The table below lists the Poisson's ratio and formation energy of 8 crystals of space group Immm that contain oxygen, all calculated with SevenNet-0 in SevenNet 0.13.0.

| crystal | Poisson's ratio | formation energy (eV/atom) |
|---|---|---|
| Li2Ag2SO | 0.3782 | -0.825 |
| Y2TaP3O | 0.3487 | -1.415 |
| TiRu2GeO8 | 0.3583 | -1.610 |
| HfSiSn2O8 | 0.3040 | -2.305 |
| TaNbAl2O8 | 0.2856 | -2.815 |
| Sc2TaNbO8 | 0.3085 | -3.102 |
| Hf2TiO6 | 0.3410 | -3.281 |
| ZrHf3O8 | 0.2973 | -3.510 |

Here formation energy and Poisson's ratio go hand in hand. Where the formation energy is higher, the Poisson's ratio is usually higher too. The trend does not hold for HfSiSn2O8 and Hf2TiO6. With -2.305 eV/atom against -3.281 eV/atom, HfSiSn2O8 is the one whose formation energy is higher, but its Poisson's ratio is lower (0.3040 against 0.3410).